# Computed values of maximum zone-centre phonon frequency without LO shift, electronic permittivity, density and static permittivity for crystals that contain aluminium

The following table contains maximum zone-centre phonon frequency without LO shift, electronic permittivity, density and static permittivity for 8 crystals that contain aluminium. The values were calculated with the unnamed plane-wave code at the PBE+D3(BJ) level.

```
crystal           max. phonon at Γ, no LO shift (cm⁻¹)  electronic relative permittivity  density (g/cm³)  static relative permittivity
GaAlN2 (P4/mmm)                                  649.1                              6.50              5.8                          30.2
AlCuO2 (R-3m)                                    750.1                              5.65              5.1                           9.6
AlCuSe2 (R-3m)                                   378.1                              7.84              4.8                          10.7
Al2O3 (R-3)                                      730.1                              3.15              3.8                           9.6
Al2SeS (P-3m1)                                   478.1                              6.36              3.0                           8.3
Al2PBrCl2 (P2/m)                                 538.9                              3.86              2.5                           5.7
AlCl3 (C2/m)                                     441.6                              3.10              2.5                           5.6
AlS (P6_3mc)                                     500.7                              6.00              2.3                           7.9
```

Where the static permittivity is higher, the density is, as a rule, higher too. An exception is formed by AlS and AlCl3: the static permittivity of AlS (7.9) is higher than that of AlCl3 (5.6), yet its density (2.3 g/cm³) is lower than that of AlCl3 (2.5 g/cm³). The density ranges from 2.3 g/cm³ for AlS to 5.8 g/cm³ for GaAlN2.